Table of effective hole mass and band gap for crystals that contain tellurium

None of the values in this table are measured. The effective hole mass and band gap of these 7 crystals that contain tellurium come from r2SCAN calculations carried out in GPAW.

| crystal | hole mass (mₑ) | band gap (eV) |
|---|---|---|
| Pb4Te2SeS (Pmm2) | 0.12 | 0.7 |
| Zn5HgTe3S3 (P3m1) | 0.28 | 0.5 |
| Al2TeC (R3m) | 0.28 | 0.4 |
| Mg3Zn5Te8 (Pm) | 0.37 | 2.1 |
| Ge2Sn6Te2Se5S (Pm) | 0.50 | 0.9 |
| CsAu3Te2 (P-3m1) | 0.98 | 2.4 |
| Cs2TeI3Cl3 (Fmm2) | 1.29 | 1.9 |

The band gap runs from 0.4 eV for Al2TeC up to 2.4 eV for CsAu3Te2. In most cases, going to a crystal with a larger effective hole mass also brings a larger band gap. A counterexample is Al2TeC, which has a larger effective hole mass than Pb4Te2SeS (0.28 mₑ against 0.12 mₑ) and still a band gap that is smaller (0.4 eV against 0.7 eV). It helps to group the crystals. Those that contain sulfur, 3 in all, have a mean band gap of 0.7 eV, while the others come to 1.7 eV.